For 9 crystals of space group Pa-3, we report the Debye temperature and bulk modulus as obtained from calculations with PET-OMat-S+D3(BJ), run in UPET 0.3.1.

```
crystal  elastic Debye temperature (K)  bulk modulus (GPa)
MgTe2                              236                44.8
AlAs                               370                71.0
CaTe2                              150                33.7
InAs                               227                54.0
BeTe2                              268                59.2
TlHO2                              295               121.1
AlHO2                             1097               214.9
LuHO2                              425               162.7
ScHO2                              770               172.2
```

As a rule, though not without exceptions, the crystals whose bulk modulus is higher are also those whose Debye temperature is higher. Set against MgTe2, InAs breaks the pattern: with 54.0 GPa its bulk modulus is higher than the 44.8 GPa of MgTe2, but with 227 K its Debye temperature is lower than the 236 K of MgTe2. The mean bulk modulus is 167.7 GPa among the 4 crystals that contain oxygen and 52.5 GPa among the rest.